Below are calculated values for 10 crystals of space group Imma that contain lead. The table gives the volume per atom and formation energy, computed with r2SCAN in VASP. The mean atomic mass is not a result of the calculations. It follows from the formula.

| crystal | mean atomic mass (u) | volume per atom (Å³) | formation energy (eV/atom) |
|---|---|---|---|
| InRuPb | 141.0 | 22.6 | 0.1694 |
| KPbP | 92.4 | 27.9 | -0.1287 |
| SrPbO3 | 68.6 | 14.9 | -1.9499 |
| HfPbO3 | 86.7 | 13.8 | -2.8534 |
| PdPbS2 | 94.4 | 22.4 | -0.5052 |
| BaPbO3 | 78.5 | 15.9 | -1.9555 |
| PbTiO3 | 60.6 | 12.2 | -2.5639 |
| MgSn2PbTe4 | 122.4 | 31.7 | -0.4718 |
| Sn3PbSeS3 | 92.3 | 25.8 | -0.4579 |
| CdPb3Te4 | 155.6 | 33.3 | -0.4690 |

The largest volume per atom belongs to CdPb3Te4, at 33.3 Å³. The smallest belongs to PbTiO3, at 12.2 Å³. As a tendency, the volume per atom is larger in crystals whose mean atomic mass is higher. InRuPb and KPbP go against this. InRuPb has a higher mean atomic mass (141.0 u against 92.4 u), yet its volume per atom is smaller (22.6 Å³ against 27.9 Å³). The mean volume per atom is 14.2 Å³ for the 4 crystals that contain oxygen, and 27.3 Å³ for the others.